Using SevenNet at the SevenNet-0 level, we obtain the change in volume per atom, substitution energy and distance to the site's neighbours of 11 point defects in crystals that contain magnesium, listed in the table.

| crystal | crystal structure | defect | change in volume (%) | substitution energy (eV) | mean distance to neighbours (Å) |
|---|---|---|---|---|---|
| MgZnCdO3 | P3m1 | N-doped, cell of 36 atoms | 0.1 | 4.490 | 2.12 |
| Mg2Zn3O5 | R3m | F-doped, cell of 30 atoms | 2.4 | 0.117 | 2.23 |
| MgCuAs | P4/nmm | Pt-doped, cell of 24 atoms | 1.1 | -0.533 | 2.78 |
| MgF2 | P4_2/mnm | O-doped, +1.5% biaxial strain in the (001) plane, cell of 24 atoms | 0.6 | 3.963 | 2.11 |
| MgCdS2 | R-3m | In-doped, cell of 28 atoms | 0.6 | 0.296 | 2.73 |
| CaMg3H8 | Immm | Au-doped, cell of 24 atoms | -0.6 | 1.573 | 1.71 |
| MgPt5P | P4/mmm | Sb-doped, cell of 28 atoms | 3.3 | 1.386 | 2.62 |
| MgNi | CsCl type | Pt-doped, cell of 32 atoms | 1.1 | -1.755 | 2.70 |
| LiMg7 | P-6m2 | Pb-doped, cell of 24 atoms | 1.0 | -0.252 | 3.20 |
| MgZn2CdO4 | P3m1 | N-doped, cell of 32 atoms | 0.0 | 4.168 | 1.98 |
| MgO | rock salt | Cu-doped, cell of 32 atoms | 0.1 | 4.600 | 2.15 |

Pb-doped LiMg7 gives the largest distance to the site's neighbours, 3.20 Å. At the other end, Au-doped CaMg3H8 gives 1.71 Å. Sorting by substitution energy, we find that the distance to the site's neighbours mostly falls as the substitution energy rises.

Cu-doped MgO departs from this tendency. Its substitution energy is higher than that of Au-doped CaMg3H8 (4.600 eV against 1.573 eV), but its distance to the site's neighbours is larger (2.15 Å against 1.71 Å). For the 4 crystals that contain oxygen, the mean distance to the site's neighbours is 2.12 Å, compared with 2.55 Å for the rest.